**Table of Young's modulus, lattice parameter c and Poisson's ratio for crystals of space group I-4**

Here 10 crystals of space group I-4 are listed with Young's modulus, lattice parameter c and Poisson's ratio. These values were calculated in GPAW with LDA.

```json
[
  {"crystal": "Li2GaInTe4", "Young's modulus (GPa)": 32, "c (Å)": 12.065, "Poisson's ratio": 0.33},
  {"crystal": "LiGa2CuTe4", "Young's modulus (GPa)": 53, "c (Å)": 11.881, "Poisson's ratio": 0.31},
  {"crystal": "WMoPb2O8", "Young's modulus (GPa)": 75, "c (Å)": 11.671, "Poisson's ratio": 0.35},
  {"crystal": "Li2AlGaTe4", "Young's modulus (GPa)": 35, "c (Å)": 11.664, "Poisson's ratio": 0.32},
  {"crystal": "AlInCdSe4", "Young's modulus (GPa)": 52, "c (Å)": 11.208, "Poisson's ratio": 0.28},
  {"crystal": "Mg2SiPbP4", "Young's modulus (GPa)": 73, "c (Å)": 10.961, "Poisson's ratio": 0.32},
  {"crystal": "ZnAl2Se4", "Young's modulus (GPa)": 70, "c (Å)": 10.735, "Poisson's ratio": 0.25},
  {"crystal": "Al2CdSe4", "Young's modulus (GPa)": 56, "c (Å)": 10.671, "Poisson's ratio": 0.27},
  {"crystal": "Al2CuAgS4", "Young's modulus (GPa)": 81, "c (Å)": 10.464, "Poisson's ratio": 0.35},
  {"crystal": "ZrHfGe2O8", "Young's modulus (GPa)": 261, "c (Å)": 10.386, "Poisson's ratio": 0.32}
]
```

The Young's modulus ranges from 32 GPa for Li2GaInTe4 to 261 GPa for ZrHfGe2O8. Crystals with a higher Young's modulus mostly have a smaller lattice parameter c. The rule has exceptions. One exception is WMoPb2O8. Its Young's modulus of 75 GPa exceeds the 56 GPa of Al2CdSe4. Its lattice parameter c, 11.671 Å, is nevertheless larger than the 10.671 Å of Al2CdSe4.